Each row of the table is one of 12 crystals of space group P3m1, and the columns give the shear modulus and longitudinal speed of sound. These values were obtained by calculation with PET-OMat-S in UPET.

| crystal | shear modulus (GPa) | longitudinal speed of sound (km/s) |
|---|---|---|
| In3Sb2P | 20.42 | 3.638 |
| InAuPd2 | 24.39 | 3.452 |
| Zn6TeSe4S | 26.69 | 4.232 |
| TaNbMo | 51.15 | 4.788 |
| Ta3MoN2 | 65.43 | 4.929 |
| AlBP2 | 74.74 | 8.850 |
| ZrWC | 89.83 | 5.415 |
| NiCuIr | 95.87 | 4.979 |
| AlCuIr2 | 99.87 | 4.906 |
| TaNb2CN2 | 190.06 | 7.472 |
| Zr2WMo3N6 | 192.48 | 7.624 |
| W3Mo5N8 | 206.57 | 7.386 |

There is a tendency here, though not a strict law. A higher shear modulus generally goes with a higher longitudinal speed of sound. AlCuIr2 and AlBP2 run against this tendency. AlCuIr2 has the higher shear modulus of the two (99.87 GPa and 74.74 GPa), while its longitudinal speed of sound is lower (4.906 km/s and 8.850 km/s). A mean longitudinal speed of sound of 6.853 km/s for the 4 crystals that contain nitrogen stands against 5.032 km/s for all the others. Scanning the longitudinal speed of sound column, you will find the largest value for AlBP2, at 8.850 km/s, and the smallest for InAuPd2, at 3.452 km/s.